The following table holds defect formation energy, outward shift of the neighbours and maximum shift of a host atom of 10 point defects in crystals that contain sodium, as computed with SevenNet-0 in SevenNet 0.13.0.

| crystal | crystal structure | defect | defect formation energy (eV) | mean outward shift of neighbours (Å) | max. shift of a host atom (Å) |
|---|---|---|---|---|---|
| NaCd3 | Fm-3m | Na vacancy, cell of 31 atoms | -0.2 | -0.379 | 0.4 |
| KNaSb2O6 | R3 | Na-on-K antisite, cell of 40 atoms | 0.1 | -0.051 | 0.1 |
| Na2AuSn | F-43m | Au vacancy, cell of 31 atoms | 1.3 | -0.019 | 0.1 |
| NaCuO2 | Cmcm | O vacancy, cell of 31 atoms | 1.9 | 0.002 | 0.2 |
| Na3In2Ag | Fd-3m | Na-on-In antisite, cell of 24 atoms | 0.5 | 0.067 | 0.2 |
| Na6BrClO2 | Fm-3m | Na vacancy, cell of 39 atoms | 2.2 | 0.118 | 0.2 |
| NaSb | P2_1/c | Na-on-Sb antisite (site 2 of 2), cell of 32 atoms | 0.8 | 0.143 | 0.6 |
| Na2LiSbO4 | P-6m2 | Na-on-Li antisite, −1% biaxial strain in the (0001) plane, cell of 32 atoms | 0.8 | 0.144 | 0.1 |
| NaCrSe2 | R-3m | Cr vacancy, cell of 27 atoms | 2.3 | 0.148 | 0.2 |
| Na3CaLuSe4 | P-43m | Na-on-Lu antisite, cell of 36 atoms | 2.7 | 0.406 | 0.4 |

The outward shift of the neighbours and the defect formation energy tend to rise together here: a larger outward shift of the neighbours usually comes with a higher defect formation energy. Compare the Na-on-Sb antisite in NaSb with the O vacancy in NaCuO2: the outward shift of the neighbours of the Na-on-Sb antisite in NaSb is larger (0.143 Å against 0.002 Å), and still its defect formation energy is lower, at 0.8 eV against 1.9 eV. Defect energies refer to neutral defects, with atoms exchanged with the pure elements.